Table of effective electron mass and minimum direct gap for crystals that contain hafnium

The following table gives the effective electron mass and minimum direct gap of 7 crystals that contain hafnium. The values are results of WC calculations carried out in FLEUR. Before these calculations, all structures were relaxed with PBEsol. The column of mean atomic mass derives from the formula alone, not from the calculations.

```
crystal	structure	mean atomic mass (u)	electron mass (mₑ)	minimum direct gap (eV)
HfGeO4	Cmmm	53	0.338	1.606
HfSiO4	Cmmm	45	0.519	1.844
SrHfAl2O6	P4/mmm	42	0.551	2.783
Sr2ZrHfO6	I4/m	54	0.662	3.899
HfO2	rutile	70	0.714	3.938
K2MgHfO4	C2/m	43	0.754	3.774
CaHfAl2O6	Imm2	37	1.091	4.187
```

Of the crystals in the table, CaHfAl2O6 has the largest minimum direct gap, at 4.187 eV, and HfGeO4 the smallest, at 1.606 eV. Sorting the table by minimum direct gap shows the effective electron mass increasing for the most part. The tendency fails for Sr2ZrHfO6 relative to K2MgHfO4: the minimum direct gap is larger for Sr2ZrHfO6 (3.899 eV, as against 3.774 eV), whereas the effective electron mass is smaller (0.662 mₑ, as against 0.754 mₑ).

Calculations such as these leave open whether all of the crystals can be produced. Some exist only on paper.